**A table of crystals of three elements with elastic constant C44 and elastic constant C33**

Here are 14 crystals of three elements. We calculated their elastic constant C44 and elastic constant C33 with PET-OMAD-S, using UPET 0.3.1.

```json
[
  {"crystal": "Ti3SiB2", "structure": "P6_3/mmc", "C44 (GPa)": 129.6, "C33 (GPa)": 243.91},
  {"crystal": "Si7PbC8", "structure": "R3m", "C44 (GPa)": 112.3, "C33 (GPa)": 464.55},
  {"crystal": "NiPtRu2", "structure": "P-6m2", "C44 (GPa)": 93.6, "C33 (GPa)": 468.92},
  {"crystal": "ZrNi2Si2", "structure": "I4/mmm", "C44 (GPa)": 90.0, "C33 (GPa)": 259.23},
  {"crystal": "TaNbAs2", "structure": "R-3m", "C44 (GPa)": 84.8, "C33 (GPa)": 177.08},
  {"crystal": "Mg2SnS3", "structure": "P-3m1", "C44 (GPa)": 49.0, "C33 (GPa)": 126.21},
  {"crystal": "KYCu10", "structure": "P6/mmm", "C44 (GPa)": 45.2, "C33 (GPa)": 179.83},
  {"crystal": "CaGe2Sn", "structure": "P4/mmm", "C44 (GPa)": 32.3, "C33 (GPa)": 88.51},
  {"crystal": "GaIn2Sb3", "structure": "I-4m2", "C44 (GPa)": 29.8, "C33 (GPa)": 61.62},
  {"crystal": "MgHg2S3", "structure": "I-4m2", "C44 (GPa)": 23.8, "C33 (GPa)": 64.33},
  {"crystal": "Ga3InSb4", "structure": "R3m", "C44 (GPa)": 20.4, "C33 (GPa)": 90.12},
  {"crystal": "Na2InCl3", "structure": "P-3m1", "C44 (GPa)": 16.4, "C33 (GPa)": 44.07},
  {"crystal": "Mg6TeSe5", "structure": "R3", "C44 (GPa)": 11.2, "C33 (GPa)": 61.54},
  {"crystal": "Cs5NaSe3", "structure": "P-62m", "C44 (GPa)": 1.1, "C33 (GPa)": 13.44}
]
```

For the elastic constant C33, the two ends are NiPtRu2 at 468.92 GPa and Cs5NaSe3 at 13.44 GPa. Now compare the elastic constant C44 with the elastic constant C33. A higher elastic constant C44 mostly comes with a higher elastic constant C33. The trend isn't perfect. Compare Ti3SiB2 with NiPtRu2. Elastic constant C44: 129.6 GPa and 93.6 GPa. Elastic constant C33: 243.91 GPa and 468.92 GPa. So Ti3SiB2 has the higher elastic constant C44, but its elastic constant C33 is lower. Now group them. Crystals that contain silicon: 3 of them, mean elastic constant C33 322.56 GPa. All the others: mean elastic constant C33 125.06 GPa.